### Change in volume per atom and distance to the site's neighbours for a set of selenium-doped crystals

For 11 selenium-doped crystals, the table gives the change in volume per atom and distance to the site's neighbours. These are calculated values, obtained with MACE-MPA-0 in MACE.

| crystal | crystal structure | defect | change in volume (%) | mean distance to neighbours (Å) |
|---|---|---|---|---|
| NbFeSb | half-Heusler | Se-doped, cell of 24 atoms | −1.46 | 2.5270 |
| Ga2In3Sb3As2 | Cm | Se-doped, cell of 30 atoms | 0.79 | 2.7041 |
| AlGa2P3 | Imm2 | Se-doped, cell of 30 atoms | 0.75 | 2.5556 |
| Sr2Hf3O8 | C2/m | Se-doped, cell of 26 atoms | 4.13 | 2.6585 |
| CuCl | zinc blende | Se-doped, cell of 32 atoms | 0.73 | 2.3222 |
| Sr3Ti2O7 | I4/mmm | Se-doped, cell of 48 atoms | 3.58 | 2.4195 |
| MgF2 | P4_2/mnm | Se-doped, −1% biaxial strain in the (001) plane, cell of 24 atoms | 6.25 | 2.5908 |
| Y2O3 | Ia-3 | Se-doped, cell of 40 atoms | 2.86 | 2.6896 |
| Zr5Te4 | I4/m | Se-doped, cell of 27 atoms | −0.95 | 2.8388 |
| Y2Si2O7 | P2_1/m | Se-doped, cell of 44 atoms | 2.78 | 2.2049 |
| Ga5BAs6 | Pmm2 | Se-doped, cell of 24 atoms | 0.13 | 2.5687 |

There is no clear trend linking the distance to the site's neighbours to the change in volume per atom in this set.